Here we look at 15 crystals that contain selenium. The table shows their band gaps. We calculated these values with PBE0, using VASP 6.6.1. Keep in mind how the structures were prepared. They were relaxed earlier with rev-vdW-DF2. The mean atomic mass was not computed by the program. It is simply worked out from the formula.

| crystal | structure | mean atomic mass (u) | band gap (eV) |
|---|---|---|---|
| AgMoP2Se6 | C2 | 74.0 | 2.2 |
| WMoSe4 | P-6m2 | 99.3 | 2.1 |
| CrAgP2Se6 | C2 | 69.6 | 2.0 |
| Sc2Ge2Se2S3 | P3m1 | 54.4 | 2.0 |
| CdSe4S | Pmn2_1 | 76.7 | 1.9 |
| Sc2Ge2Se3S2 | P-3m1 | 59.6 | 1.9 |
| CaSe4S | Pmn2_1 | 64.7 | 1.9 |
| W2Te3Se | P3m1 | 138.2 | 1.8 |
| WMoSe2S2 | P3m1 | 83.6 | 1.8 |
| WMoSe2S2 | P-6m2 | 83.6 | 1.8 |
| MoTeSe | P6_3mc | 100.8 | 1.8 |
| MoTeSe | P-6m2 | 100.8 | 1.6 |
| Hf2PtSe4S2 | P3m1 | 103.6 | 1.5 |
| SnPb4Se4S | I4mm | 129.5 | 1.0 |
| Pt3Se5S | P3m1 | 112.5 | 0.0 |

Let us start with the band gap. AgMoP2Se6 has the largest band gap in the table, at 2.2 eV. Pt3Se5S has the smallest, at 0.0 eV. The mean atomic mass and the band gap tend to move in opposite directions. Where the mean atomic mass is higher, the band gap is usually smaller. A few crystals may not follow this. Be careful with this trend. For WMoSe4, the mean atomic mass is 99.3 u and the band gap is 2.1 eV. For Sc2Ge2Se3S2, the mean atomic mass is 59.6 u and the band gap is 1.9 eV. Here the higher mean atomic mass comes with a band gap that is larger.